# Computed volume per atom, elastic constant C12, Young's modulus and density for crystals of space group P4mm

Using LAMMPS 22 Jul 2025 with EAM, we computed the volume per atom, elastic constant C12, Young's modulus and density of 14 crystals of space group P4mm, and the table reports the results.

```
crystal       volume per atom (Å³)  C12 (GPa)  Young's modulus (GPa)  density (g/cm³)
Fe2Co3Ni2Pt7                 12.79        156                  166.3           16.431
Fe2Ni3Pt3                    12.21        154                  145.2           14.847
Fe2Co3Pt3                    12.38        168                  148.1           14.649
Co3Cu3Pt2                    11.85        156                  141.8           13.266
Cu3Ag3Au2                    15.19        108                   95.6           12.412
Fe6Co6NiPt                   11.45        176                  181.3            9.759
FeCo2Pd                      12.28        115                  139.8            9.468
Co3Ni4Cu                     11.10         73                  193.7            8.883
CoNiCu2                      11.44         53                  166.3            8.881
FeCo2Ni3                     11.09         67                  177.7            8.726
FeCo2Ni                      11.19         66                  155.7            8.624
Fe2CoNi                      11.37         39                  124.6            8.374
Fe7Co4Ni3                    11.44        149                  151.3            8.321
Ti2TaAl11Ni2                 16.03         83                   75.0            4.472
```

- Among these crystals, Fe6Co6NiPt has the highest elastic constant C12, 176 GPa, and Fe2CoNi the lowest, 39 GPa.
- Crystals with a higher elastic constant C12 tend to have a higher density as well, although the trend is not strict.
- An example that departs from the trend is Fe6Co6NiPt. Its elastic constant C12 of 176 GPa lies above the 154 GPa of Fe2Ni3Pt3, yet its density is lower: 9.759 g/cm³ against 14.847 g/cm³.
- Averaged over the 5 crystals that contain platinum, the elastic constant C12 is 162 GPa. For the remaining crystals, the average is 84 GPa.